Results for films with (111) faces: mean nearest-neighbour distance and surface energy

GPAW 26.7.0 calculations at the PBE level provide the mean nearest-neighbour distance and surface energy listed here for 10 films with (111) faces.

```
crystal	crystal structure	film	mean nearest-neighbour distance (Å)	surface energy (J/m²)
K2Te(111)	antifluorite	19.0 Å	3.54	0.138
Sr3Ca(111)	Cu3Au type	13.6 Å	4.06	0.354
Nb(111)	bcc	8.6 Å	2.70	2.386
AgSn2(111)	fluorite	11.8 Å	2.90	0.408
Ti(111)	fcc	9.5 Å	2.77	1.841
Ir2P(111)	antifluorite	16.1 Å	2.40	1.827
PdSe2(111)	Pa-3	10.9 Å	2.53	0.590
CoSi2(111)	fluorite	9.3 Å	2.31	1.488
Al(111)	fcc	4.7 Å	2.86	0.816
Fe(111)	bcc	7.4 Å	2.40	2.742
```

Where the surface energy is higher, the mean nearest-neighbour distance tends to be smaller. Not every pair follows this. For Nb(111), the surface energy is higher than for CoSi2(111) (2.386 J/m² against 1.488 J/m²), but the mean nearest-neighbour distance is larger (2.70 Å against 2.31 Å). The largest mean nearest-neighbour distance in the table belongs to Sr3Ca(111) (4.06 Å), the smallest to CoSi2(111) (2.31 Å).